## Results for crystals that contain fluorine: mean nearest-neighbour distance and minimum direct gap

Calculations with PBE+SOC in SIESTA gave the mean nearest-neighbour distance and minimum direct gap of 13 crystals that contain fluorine. These values are collected in the table. The mean atomic mass comes from the formula alone. No calculation is needed for it.

```
crystal           structure  mean atomic mass (u)  mean nearest-neighbour distance (Å)  minimum direct gap (eV)
CsCaF3     cubic perovskite                 46.00                                2.461                     7.02
CsF             zinc blende                 75.95                                2.854                     5.01
Cs2CdHgF6             Fm-3m                 69.28                                2.467                     2.03
RbCdF3     cubic perovskite                 50.97                                2.434                     4.34
NaClF2                 R-3m                 24.11                                2.005                     2.99
CsF                P6_3/mmc                 75.95                                2.905                     4.76
CsCdF3     cubic perovskite                 60.46                                2.444                     4.21
NaBrF2                 R-3m                 35.22                                2.068                     2.73
BaSrNF                  R3m                 64.49                                2.686                     1.70
CsPbF3     cubic perovskite                 79.42                                2.634                     1.82
NaIF2                  R-3m                 46.97                                2.164                     2.30
NaF               rock salt                 20.99                                2.358                     6.00
CsHgF3     cubic perovskite                 78.10                                2.498                     2.82
```

In most pairs of crystals, the one with the larger mean nearest-neighbour distance also has the higher mean atomic mass. CsF (P6_3/mmc) is an exception. Its mean nearest-neighbour distance is larger than that of CsPbF3, 2.905 Å against 2.634 Å. Yet its mean atomic mass is lower, 75.95 u against 79.42 u. The mean nearest-neighbour distance rises steadily down the group: NaClF2 2.005 Å, NaBrF2 2.068 Å, NaIF2 2.164 Å. In mean nearest-neighbour distance, CsF (P6_3/mmc) leads the table with 2.905 Å. NaClF2 comes last with 2.005 Å.